**Crystals of space group R3m: effective electron mass and formation energy**

Calculated values (PBEsol, GPAW) of the effective electron mass and formation energy are tabulated for 14 crystals of space group R3m.

```
crystal	electron mass (mₑ)	formation energy (eV/atom)
Pt4TeS7	0.344	-0.40
NaPCO	1.527	-0.45
NaBiSeS	0.192	-0.75
Al8Sb4As3P	0.111	-0.25
Sc2CS	1.510	-0.86
SiSnC2	0.313	0.39
AlBiO3	0.309	-2.14
Ti4PdPt3Si3Sn	0.581	-0.85
Sb3AsS3	1.626	-0.07
MnInF3	0.424	-1.92
TiCdAs2	1.293	-0.12
Zn2TeS	0.110	-0.54
Cs3LuBr3Cl3	0.419	-2.07
Al8SbAs3P4	0.270	-0.43
```

Sb3AsS3 has the largest effective electron mass (1.626 mₑ) and Zn2TeS the smallest effective electron mass (0.110 mₑ). The effective electron mass is of no clear help in judging the formation energy for these crystals. For SiSnC2 and AlBiO3, the effective electron masses nearly coincide at 0.313 mₑ and 0.309 mₑ, whereas the formation energy is 0.39 eV/atom for SiSnC2 and −2.14 eV/atom for AlBiO3.